The table below gives calculated minimum direct gap and lattice parameter a for 7 crystals of space group R3 that contain oxygen, obtained with BLYP as implemented in SIESTA.

| crystal | minimum direct gap (eV) | a (Å) |
|---|---|---|
| Al3BiO6 | 2.702 | 5.21 |
| NaLiNb2O6 | 3.068 | 5.45 |
| ScGa2BiO6 | 2.736 | 5.50 |
| LiNb2AgO6 | 2.345 | 5.51 |
| Sc3BiO6 | 3.055 | 5.61 |
| KLiNb2O6 | 2.576 | 5.69 |
| LaGa2BiO6 | 2.958 | 5.70 |

No consistent link between lattice parameter a and minimum direct gap is apparent in these data. Of the crystals listed, Al3BiO6 has the smallest lattice parameter a (5.21 Å) and LaGa2BiO6 the largest (5.70 Å).